The table lists the mean nearest-neighbour distance and surface energy of 12 films that contain cobalt, calculated with MEAM in LAMMPS 22 Jul 2025.

```
crystal,crystal structure,film,mean nearest-neighbour distance (Å),surface energy (J/m²)
Co5Pd(110),P4/mmm,5.4 Å,2.4475,2.2
Fe2CoNi(100),I4/mmm,5.5 Å,2.4502,2.2
Co2Pd(110),I4/mmm,9.2 Å,2.4712,2.1
CoNi(11-20),R-3m,6.1 Å,2.4257,2.0
CoPt(001),P2/m,19.4 Å,2.6151,2.0
Fe2CoNi3(100),C2,6.1 Å,2.4763,1.9
CoPd(10-10),P-3m1,6.8 Å,2.5037,1.8
MnCo3(110),Pmmm,6.1 Å,2.4564,1.7
CoCu(11-20),R-3m,8.6 Å,2.4470,1.7
MnCo2Ni(110),Pmm2,4.1 Å,2.4190,1.6
Al3CoNi2(110),P4/mmm,4.0 Å,2.4080,1.5
CoCu4(100),C2/m,3.7 Å,2.4873,1.5
```

Although Co5Pd(110) and CoCu(11-20) are nearly equal in mean nearest-neighbour distance, 2.4475 Å against 2.4470 Å, they differ clearly in surface energy, 2.2 J/m² against 1.7 J/m². The surface energy does not rise or fall with the mean nearest-neighbour distance in any consistent manner here.